## Calculated band gap and volume per atom of crystals of space group R3 that contain sulfur

For 13 crystals of space group R3 that contain sulfur I computed the band gap and volume per atom with PBE. The calculations were carried out in VASP 6.6.1, and the table summarizes the results.

| crystal | band gap (eV) | volume per atom (Å³) |
|---|---|---|
| Sc3AlGa4S12 | 1.3 | 19.8 |
| Fe4Te7S | 0.0 | 19.7 |
| NaLiTa2S6 | 1.0 | 20.6 |
| Li2WSnS6 | 0.6 | 22.3 |
| GaIn2BiS6 | 1.1 | 23.1 |
| Pd4Se3S5 | 0.0 | 18.7 |
| Na2Ta2S3O3 | 1.2 | 16.8 |
| LuAl2GaS6 | 1.8 | 19.5 |
| Fe4TeS7 | 0.2 | 14.1 |
| TaV2MoS6 | 0.0 | 17.1 |
| Pd4TeS7 | 0.0 | 18.7 |
| Pd4Te7S | 0.0 | 24.2 |
| Pd4Se7S | 0.0 | 20.2 |

The volume per atom and the band gap show no consistent relation across these crystals. As is typical for PBE, the calculated volumes are likely to be slightly too large and the densities slightly too small.